Quantum ESPRESSO calculations with PBE give the formation energy and product of resistivity and mean free path of the 6 crystals that contain strontium listed here. Mean atomic masses are taken from the formulas rather than computed.

```
crystal   structure  mean atomic mass (u)  formation energy (eV/atom)  resistivity × mean free path (×10⁻¹⁶ Ω m²)
SrSi2     CdI2 type                    48                       -0.36                                        35.7
SrCa3    Cu3Au type                    52                        0.01                                        14.0
Sr2N           R-3m                    63                       -0.56                                        36.7
SrCa         P4/mmm                    64                        0.01                                        16.7
Sr3Ca    Cu3Au type                    76                        0.01                                        20.2
BaSrCd2     Heusler                   112                       -0.33                                        18.8
```

Product of resistivity and mean free path and formation energy tend to move in opposite directions across the table. One departure: Sr3Ca exceeds BaSrCd2 in product of resistivity and mean free path (20.2 ×10⁻¹⁶ Ω m² against 18.8 ×10⁻¹⁶ Ω m²), while its formation energy of 0.01 eV/atom is higher than the -0.33 eV/atom of BaSrCd2.